# Volume per atom and band gap on the k-point mesh for crystals of space group C2/c that contain oxygen, as calculated

Calculations with PBE+U in VASP 6.6.1 give the volume per atom and band gap on the k-point mesh for the 16 crystals of space group C2/c that contain oxygen in the table below. Zero stands for any gap under 0.1 eV.

| crystal | volume per atom (Å³) | gap on the k-point mesh (eV) |
|---|---|---|
| MnSi2O5 | 10.1 | 3.8 |
| MgCrFeO4 | 11.0 | 2.5 |
| Li4Fe2O5 | 14.0 | 2.4 |
| VTlPO4 | 16.1 | 2.2 |
| Nb2Co2NiO8 | 11.4 | 2.2 |
| MnFe4O7 | 13.8 | 2.0 |
| Ca3LaVO6 | 13.7 | 1.8 |
| Ta2Mn2Cr2O9 | 12.3 | 1.8 |
| RbMnW2O8 | 19.3 | 1.6 |
| MnTlO2F2 | 15.2 | 1.6 |
| K2Mn2CoO4 | 16.0 | 1.2 |
| MnCo2O5 | 10.1 | 0.8 |
| FeAg4SbO6 | 14.8 | 0.2 |
| SrPr2Mn3O9 | 12.0 | 0.0 |
| Ba3CoIrO6 | 15.7 | 0.0 |
| MnSeO5 | 13.3 | 0.0 |

The volume per atom and the band gap on the k-point mesh do not appear to be related in any clear way here.

These calculations say nothing about whether each crystal can be made. Several are known only on paper.